This table contains calculated Debye temperature, elastic constant C44 and density for 12 crystals that contain magnesium. Method: CHGNet 0.3.0. Code: the chgnet package. Mean atomic mass: computed from the formula, independent of the calculations.

```json
[
  {"crystal": "Mg2Si", "structure": "antifluorite", "elastic Debye temperature (K)": 244.07, "C44 (GPa)": 6.34, "density (g/cm³)": 1.98, "mean atomic mass (u)": 25.56},
  {"crystal": "MgCoO2", "structure": "P3m1", "elastic Debye temperature (K)": 394.17, "C44 (GPa)": 30.56, "density (g/cm³)": 3.90, "mean atomic mass (u)": 28.81},
  {"crystal": "MgZn2O3", "structure": "P3m1", "elastic Debye temperature (K)": 375.82, "C44 (GPa)": 23.95, "density (g/cm³)": 4.54, "mean atomic mass (u)": 33.84},
  {"crystal": "Mg2SeS", "structure": "P-4m2", "elastic Debye temperature (K)": 181.96, "C44 (GPa)": 10.11, "density (g/cm³)": 2.64, "mean atomic mass (u)": 39.91},
  {"crystal": "MgZn4CdO6", "structure": "P3m1", "elastic Debye temperature (K)": 340.31, "C44 (GPa)": 26.47, "density (g/cm³)": 5.22, "mean atomic mass (u)": 41.19},
  {"crystal": "MgCd2CoO4", "structure": "R3m", "elastic Debye temperature (K)": 281.57, "C44 (GPa)": 16.76, "density (g/cm³)": 5.31, "mean atomic mass (u)": 46.51},
  {"crystal": "MgTaO3", "structure": "cubic perovskite", "elastic Debye temperature (K)": 389.30, "C44 (GPa)": 23.60, "density (g/cm³)": 6.53, "mean atomic mass (u)": 50.65},
  {"crystal": "Mg2Cd3S5", "structure": "I-4m2", "elastic Debye temperature (K)": 207.97, "C44 (GPa)": 21.17, "density (g/cm³)": 3.63, "mean atomic mass (u)": 54.61},
  {"crystal": "MgZr3", "structure": "Cu3Au type", "elastic Debye temperature (K)": 142.09, "C44 (GPa)": 20.57, "density (g/cm³)": 5.48, "mean atomic mass (u)": 74.49},
  {"crystal": "Mg2Cd3Se5", "structure": "I-4m2", "elastic Debye temperature (K)": 139.69, "C44 (GPa)": 9.55, "density (g/cm³)": 4.47, "mean atomic mass (u)": 78.07},
  {"crystal": "MgHgSe2", "structure": "P-4m2", "elastic Debye temperature (K)": 114.28, "C44 (GPa)": 6.30, "density (g/cm³)": 5.49, "mean atomic mass (u)": 95.71},
  {"crystal": "Mg2Cd3Te5", "structure": "I-4m2", "elastic Debye temperature (K)": 89.49, "C44 (GPa)": 4.50, "density (g/cm³)": 4.79, "mean atomic mass (u)": 102.38}
]
```

- MgCoO2 has the highest Debye temperature in the table, 394.17 K. The lowest is that of Mg2Cd3Te5, 89.49 K.
- The table shows a broad positive relation between elastic constant C44 and Debye temperature: a higher elastic constant C44 usually accompanies a higher Debye temperature.
- An exception is MgZr3: its elastic constant C44 is higher than that of Mg2Si (20.57 GPa against 6.34 GPa), yet its Debye temperature is lower (142.09 K against 244.07 K).
- A further exception is MgZn4CdO6. Its elastic constant C44 of 26.47 GPa is higher than the 23.60 GPa of MgTaO3, yet its Debye temperature of 340.31 K is lower than the 389.30 K of MgTaO3.
- Although Mg2Si and MgHgSe2 nearly agree in elastic constant C44, at 6.34 GPa and 6.30 GPa, their values of Debye temperature are distinct: 244.07 K and 114.28 K.